## Table of computed density of states near the Fermi level and defect formation energy for carbon vacancies

The table lists the density of states near the Fermi level and defect formation energy of 11 carbon vacancies. We calculate all values with PBE in Quantum ESPRESSO 7.5.

| crystal | crystal structure | defect | DOS within 0.4 eV of the Fermi level (states/eV per atom) | defect formation energy (eV) |
|---|---|---|---|---|
| VAlC2 | P3m1 | C vacancy (next to 1 Al and 3 V), cell of 31 atoms | 0.277 | 0.094 |
| Zr2Hf2CN3 | R-3m | C vacancy, cell of 31 atoms | 0.302 | 1.653 |
| Ta3CN2 | P-6m2 | C vacancy, cell of 23 atoms | 0.304 | 2.133 |
| WSiC2 | P6_3mc | C vacancy (4-fold site), cell of 31 atoms | 0.409 | 0.401 |
| HfTi3CN3 | P4/mmm | C vacancy, cell of 31 atoms | 0.416 | 0.880 |
| TaC | P6_3/mmc | C vacancy, cell of 31 atoms | 0.386 | 1.631 |
| W2C | P-31m | C vacancy (site 2 of 2), cell of 26 atoms | 0.510 | 0.093 |
| NbVC2 | R-3m | C vacancy, cell of 27 atoms | 0.477 | -0.309 |
| ZrTiC2 | P4/mmm | C vacancy (next to 4 Ti and 2 Zr), cell of 31 atoms | 0.262 | 0.518 |
| Nb4C3N | Fmm2 | C vacancy (site 1 of 2), cell of 23 atoms | 0.586 | 0.906 |
| Ta4C3 | R3m | C vacancy (site 1 of 3), cell of 27 atoms | 0.411 | 1.971 |

The entries do not reveal a consistent dependence of the defect formation energy on the density of states near the Fermi level. Defect energies refer to neutral defects, with atoms exchanged with the pure elements.